Calculated values of mean nearest-neighbour distance and formation energy follow for 8 crystals that contain indium. Method: PET-MAD-S 1.6. Program: UPET 0.3.1.

```
crystal,structure,mean nearest-neighbour distance (Å),formation energy (eV/atom)
GaIn6Te6Se,R3m,3.04,-0.3947
Li3In,I4/mmm,2.95,-0.2929
AlIn5As6,P3m1,2.59,-0.3984
Mg2InAgSe4,I-42m,2.59,-0.9940
Al2InAs3,P3m1,2.48,-0.5148
AlGaIn2S6,Cm,2.38,-0.8585
Sc3InN4,Cmmm,2.25,-1.6462
AlGa3In2N6,Cm,1.96,-0.5953
```

The mean nearest-neighbour distance of GaIn6Te6Se is the largest in the set (3.04 Å). The mean nearest-neighbour distance of AlGa3In2N6 is the smallest (1.96 Å). Sorting by mean nearest-neighbour distance roughly sorts by formation energy too. A larger mean nearest-neighbour distance mostly means a higher formation energy. The trend fails for Mg2InAgSe4 and AlGa3In2N6. Of the two, Mg2InAgSe4 has the larger mean nearest-neighbour distance, at 2.59 Å against 1.96 Å. Yet its formation energy of -0.9940 eV/atom is lower than the -0.5953 eV/atom of AlGa3In2N6.